The table below lists the calculated formation energy, mean nearest-neighbour distance and band gap of 10 crystals of space group I-4m2 that contain selenium. All values were obtained with LDA in SIESTA.

\begin{tabular}{lrrr}
\hline
crystal & formation energy (eV/atom) & mean nearest-neighbour distance (Å) & band gap (eV) \\
\hline
GeBi2Te2Se2 & -0.075 & 2.915 & 0.000 \\
Hg5Te3Se2 & -0.115 & 2.730 & 0.000 \\
GeSb2Se4 & -0.163 & 2.798 & 0.000 \\
RbHg2AsSe & -0.279 & 2.723 & 0.000 \\
Hg5SeS4 & -0.328 & 2.539 & 0.000 \\
RbCd2AsSe & -0.374 & 2.711 & 0.000 \\
Cd5SeS4 & -0.667 & 2.514 & 0.978 \\
Zn5SeS4 & -0.814 & 2.325 & 2.045 \\
ScSnSe2I & -0.986 & 2.718 & 0.517 \\
Mg5Te3Se2 & -0.995 & 2.666 & 2.115 \\
\hline
\end{tabular}

A higher formation energy usually goes along with a smaller band gap, although the pattern is not strict. One departure from the rule concerns Cd5SeS4 and ScSnSe2I. Although Cd5SeS4 has the higher formation energy (−0.667 eV/atom, compared with −0.986 eV/atom), its band gap of 0.978 eV is larger than the 0.517 eV of ScSnSe2I. The formation energy increases without interruption in the series Zn5SeS4 −0.814 eV/atom, Cd5SeS4 −0.667 eV/atom, Hg5SeS4 −0.328 eV/atom, in which one element descends through its group. Those 3 crystals that contain mercury average −0.241 eV/atom in formation energy, while the remaining ones average −0.582 eV/atom.